**Results: transverse speed of sound and Young's modulus for crystals of four elements**

Below are the transverse speed of sound and Young's modulus for 13 crystals of four elements. All values are my own calculations, done with PBEsol in the unnamed plane-wave code.

```
crystal     structure  transverse speed of sound (km/s)  Young's modulus (GPa)
Ga3BSb3N           Cm                             1.969                     60
Zn2In2Se3S     P4/mmm                             2.323                     89
NaLi3PbO4         P-1                             2.688                     97
AlGa2InS6          R3                             2.866                     92
Ag2AsPN4          I-4                             3.016                    163
ZrMo3CN3         Amm2                             3.519                    287
Ta4Cr3RuN4       I4mm                             3.722                    455
TaWMo2N4         Amm2                             3.901                    490
Hf2NbCN2         P3m1                             3.919                    452
VMoSi2C4         P3m1                             4.226                    225
Si4GeSn2C5         Cm                             4.342                    232
ScAlInN3         P3m1                             4.642                    320
ZrHfTi4N6        C2/m                             4.931                    450
```

Of all entries, ZrHfTi4N6 comes out with the highest transverse speed of sound (4.931 km/s). The lowest transverse speed of sound is that of Ga3BSb3N, at 1.969 km/s. As a rule in this table, a higher transverse speed of sound goes together with a higher Young's modulus. One pair that does not fit is Si4GeSn2C5 (transverse speed of sound 4.342 km/s, Young's modulus 232 GPa) and Ta4Cr3RuN4 (transverse speed of sound 3.722 km/s, Young's modulus 455 GPa). The transverse speed of sound of Si4GeSn2C5 is higher, and still its Young's modulus is lower. These calculations do not tell me whether all of these crystals can be made. Some of them exist only on paper.